Density of states near the Fermi level and density computed for a set of crystals that contain strontium

Below are calculated density of states near the Fermi level and density for 10 crystals that contain strontium. The method throughout is HSE06, and the code is the unnamed code. No calculation is needed for the mean atomic mass: it follows from the chemical formula.

\begin{tabular}{lrrr}
\hline
crystal & DOS within 0.2 eV of the Fermi level (states/eV per atom) & mean atomic mass (u) & density (g/cm³) \\
\hline
SrVO3 (cubic perovskite) & 0.243 & 37.31 & 5.61 \\
SrCuAgGe2 (I-4m2) & 0.283 & 80.86 & 6.61 \\
SrIrGe3 (I4mm) & 0.273 & 99.55 & 8.20 \\
SrAuGe3 (I4mm) & 0.189 & 100.50 & 7.70 \\
Sr3GaO (Pm-3m) & 0.712 & 69.72 & 4.26 \\
Sr2Ti2O5 (P4/mmm) & 0.154 & 39.00 & 5.01 \\
SrPdGe3 (I4mm) & 0.322 & 82.39 & 6.63 \\
SrAg2Ge2 (I4/mmm) & 0.270 & 89.72 & 6.86 \\
SrZnCuGe2 (I-4m2) & 0.179 & 72.36 & 6.16 \\
Sr2MnO3 (Immm) & 0.079 & 46.36 & 5.23 \\
\hline
\end{tabular}

The density ranges from 4.26 g/cm³ for Sr3GaO up to 8.20 g/cm³ for SrIrGe3. The density and the mean atomic mass mostly rise together here, with a few crystals out of step. Take SrVO3 (density 5.61 g/cm³, mean atomic mass 37.31 u) and Sr3GaO (density 4.26 g/cm³, mean atomic mass 69.72 u). The first has the higher density, but its mean atomic mass is lower, which goes against the trend. For Sr3GaO the atoms are heavier than for SrVO3, yet Sr3GaO is less dense. The reason is that they take up more room, 27.15 Å³ per atom compared with 11.05 Å³, and density is mean atomic mass over volume per atom.